Calculations with WC in SIESTA yield the volume per atom and density for 12 crystals that contain nitrogen. These values make up the table. Unlike the other columns, the mean atomic mass requires no calculation beyond the formula.

\begin{tabular}{lrrrr}
\hline
crystal & structure & mean atomic mass (u) & volume per atom (Å³) & density (g/cm³) \\
\hline
Sc4AlN5 & Immm & 27.68 & 10.72 & 4.3 \\
Al4B4As3N5 & P3m1 & 27.87 & 11.47 & 4.0 \\
Ca3VN3 & Cmcm & 30.46 & 15.53 & 3.3 \\
ZnGeN2 & Pna2\_1 & 41.51 & 11.47 & 6.0 \\
TiNbCN & P3m1 & 41.70 & 10.62 & 6.5 \\
Zn3MoN4 & Pmn2\_1 & 43.51 & 12.13 & 6.0 \\
TiWCN & R3m & 64.43 & 10.01 & 10.7 \\
GaInAsN & P3m1 & 68.37 & 19.30 & 5.9 \\
PtN2 & Pa-3 & 74.36 & 9.34 & 13.2 \\
HfMoN2 & P-6 & 75.61 & 11.52 & 10.9 \\
ZrHgN2 & R-3m & 79.96 & 13.24 & 10.0 \\
Ba3BiN & P6\_3/mmc & 127.00 & 33.07 & 6.4 \\
\hline
\end{tabular}

Of all crystals in the table, PtN2 has the highest density, at 13.2 g/cm³. The lowest density belongs to Ca3VN3, at 3.3 g/cm³. As a rule, a higher density goes with a higher mean atomic mass, though the rule need not hold for every pair. Compare TiNbCN with GaInAsN. The density is 6.5 g/cm³ for TiNbCN and 5.9 g/cm³ for GaInAsN. The mean atomic mass, however, is 41.70 u for TiNbCN and 68.37 u for GaInAsN, so it is lower for TiNbCN. The lower density of GaInAsN compared with TiNbCN comes from the room its atoms occupy. Its volume per atom is 19.30 Å³, against 10.62 Å³ for TiNbCN. This outweighs the heavier atoms of GaInAsN. The comparison of TiWCN and Ba3BiN likewise runs against the tendency. TiWCN has a density of 10.7 g/cm³, which is higher than the 6.4 g/cm³ of Ba3BiN. Its mean atomic mass of 64.43 u is nevertheless lower than the 127.00 u of Ba3BiN. Density is mean atomic mass over volume per atom. The atoms of Ba3BiN are heavier than those of TiWCN. The volume per atom of Ba3BiN, at 33.07 Å³, exceeds that of TiWCN, at 10.01 Å³, by a greater factor. Hence Ba3BiN is the less dense of the two. Similar densities need not mean similar mean atomic masses. For TiNbCN and Ba3BiN the density is 6.5 g/cm³ and 6.4 g/cm³, while the mean atomic mass is 41.70 u and 127.00 u.